## Computed formation energy and density of states near the Fermi level: crystals that contain palladium

This table holds calculated formation energy and density of states near the Fermi level of 11 crystals that contain palladium. Method: LDA, program: VASP. The atomic mass column is taken from the chemical formula alone.

| crystal | structure | mean atomic mass (u) | formation energy (eV/atom) | DOS within 0.2 eV of the Fermi level (states/eV per atom) |
|---|---|---|---|---|
| FePd | P4/mmm | 81.1 | 0.026 | 0.638 |
| PdWGe | P-62m | 121.0 | 0.033 | 0.663 |
| CoNiPd2Ge4 | Pm | 77.6 | −0.401 | 0.313 |
| PdPtRu2Si2 | P-6m2 | 93.3 | −0.352 | 0.632 |
| PdIrRuSi6 | P3m1 | 63.1 | −0.418 | 0.355 |
| Mn3PdIrMo3 | Pm | 93.9 | 0.001 | 1.169 |
| Pd3Si2 | P-3m1 | 75.1 | −0.536 | 0.483 |
| NiPdSi2 | P4mm | 55.3 | −0.524 | 0.274 |
| PdPtSiGe | Pm | 100.6 | −0.597 | 0.248 |
| NiPdSi | P-62m | 64.4 | −0.704 | 0.233 |
| LiIn2Pd | Heusler | 85.8 | −0.525 | 0.251 |

Crystals with a higher formation energy mostly have a higher density of states near the Fermi level as well. CoNiPd2Ge4 does not fit this trend. Its formation energy is higher than that of Pd3Si2 (−0.401 eV/atom against −0.536 eV/atom), yet its density of states near the Fermi level is lower (0.313 states/eV per atom against 0.483 states/eV per atom). Split by whether they contain nickel, the crystals give mean density of states near the Fermi level values of 0.273 states/eV per atom (3 crystals) and 0.555 states/eV per atom (the rest). Density of states near the Fermi level ranges from 0.233 states/eV per atom for NiPdSi to 1.169 states/eV per atom for Mn3PdIrMo3.